**Crystals of three elements: computed longitudinal speed of sound, formation energy and volume per atom**

This memo covers 13 crystals of three elements. For each one the table gives longitudinal speed of sound, formation energy and volume per atom, as calculated with PET-OMAD-S in UPET 0.3.1.

```
crystal	structure	longitudinal speed of sound (km/s)	formation energy (eV/atom)	volume per atom (Å³)
La3PbTe4	Pm-3m	3.383	-1.1337	32.85
CaCu2Pt3	Cmmm	4.218	-0.4375	16.35
Pt2AsN3	P2_1	4.510	0.3337	11.71
Zr2GaSb	Amm2	4.665	-0.6656	20.48
Al3CuAg	Cm	5.085	-0.0672	15.02
MgBe3Se4	P-43m	5.322	-0.8448	19.06
Hf3Sn3N8	R-3m	5.809	-0.8403	13.15
Al4Ru3Os	Im-3m	6.083	-0.5579	13.22
GaInN2	P4/nmm	6.102	0.0549	11.15
AlGa5N6	Cm	7.549	-0.7559	11.23
Ga3AlN4	Pm	7.733	-0.8299	11.15
Sc3AlN4	P-6m2	8.696	-1.7429	12.39
Ti3C2N	Immm	9.681	-1.3241	9.67
```

For longitudinal speed of sound, the range runs from 3.383 km/s for La3PbTe4 up to 9.681 km/s for Ti3C2N. In most cases a higher longitudinal speed of sound goes along with a smaller volume per atom. MgBe3Se4 goes against this: its longitudinal speed of sound is higher than that of Pt2AsN3 (5.322 km/s against 4.510 km/s), yet its volume per atom is larger (19.06 Å³ against 11.71 Å³). Another exception is Sc3AlN4 compared with GaInN2. Sc3AlN4 has the higher longitudinal speed of sound (8.696 km/s against 6.102 km/s), yet its volume per atom of 12.39 Å³ is larger than the 11.15 Å³ of GaInN2. Crystals that contain nitrogen (7 of them) average 7.154 km/s in longitudinal speed of sound, compared with 4.793 km/s for the remainder.